This table gives densities for 12 crystals of space group P2_1/c. None of these values are measured. They come from SevenNet-0 calculations carried out in SevenNet. Unlike the other columns, the mean atomic mass follows from the chemical formula and needs no calculation.

```
crystal    density (g/cm³)  mean atomic mass (u)
TiVO4                  4.3                  27.1
HfB2O5                 6.7                  35.0
ScTaO4                 6.7                  48.3
La2ScInO6              6.3                  53.4
Sr2HfNbO6              6.6                  54.3
Al9Ir2                 5.8                  57.0
HfSnO4                 7.9                  60.2
LaTaO4                 7.6                  64.0
LaCuS2                 5.3                  66.6
HfTaO4                 9.4                  70.6
NaSb                   3.9                  72.4
CsGaSe3                4.1                  87.9
```

The density and the mean atomic mass do not appear to be related in any clear way for these crystals. Of all the crystals listed, HfTaO4 has the highest density, at 9.4 g/cm³. The lowest value belongs to NaSb, at 3.9 g/cm³. The 3 crystals that contain tantalum have a mean density of 7.9 g/cm³, compared with 5.7 g/cm³ for the others.